Crystals of space group I4/mmm: calculated volume per atom and density

This table holds calculated values, not measured ones: the volume per atom and density of 10 crystals of space group I4/mmm, obtained with PBE in VASP. The column for mean atomic mass needs no calculation. It follows from the formula of each crystal.

```
crystal   volume per atom (Å³)  density (g/cm³)  mean atomic mass (u)
Au                        17.9            18.23                   197
Ta4In                     18.9            14.74                   168
GeSb2Te4                  32.8             5.99                   118
SnAs2                     22.8             6.53                    90
Y                         32.2             4.58                    89
Ca3W                      28.0             4.50                    76
AlAs3                     18.9             5.53                    63
SnC2                      18.2             4.34                    48
Ti3B                      13.7             4.69                    39
Al2SiCl2                  19.9             2.55                    31
```

There is no clear tendency linking the mean atomic masses and the volumes per atom of these crystals.